## Comparing maximum atomic spin moment and gap between filled and empty levels in point defects in crystals that contain silicon

Here we have 8 point defects in crystals that contain silicon, and for each one the table lists the maximum atomic spin moment and gap between filled and empty levels, all calculated with HLE16 in VASP 6.6.1. Before any of these calculations, the crystal structures had been relaxed with r2SCAN, which is another method.

```
crystal     crystal structure                      defect  max. spin moment of an atom (μB)  gap between filled and empty levels (eV)
Ni2SiO4                spinel   P-doped, cell of 56 atoms                              1.48                                       0.0
In2Si2O7                 C2/m   C-doped, cell of 44 atoms                              0.96                                       2.3
Si3N4                  P6_3/m  Ag-doped, cell of 42 atoms                              0.65                                       0.2
SiO2                     C2/c   H-doped, cell of 36 atoms                              0.38                                       3.4
ZnAg2SiO4                  Pc  As-doped, cell of 32 atoms                              0.33                                       0.6
Mg2SiO4                spinel  Sb-doped, cell of 56 atoms                              0.30                                       1.6
ZnCu2SiSe4             Pmn2_1  Sb-doped, cell of 32 atoms                              0.16                                       0.2
Ba3SiO5                I4/mcm   B-doped, cell of 72 atoms                              0.14                                       0.0
```

There is no obvious connection in this table between the gap between filled and empty levels of a crystal and its maximum atomic spin moment.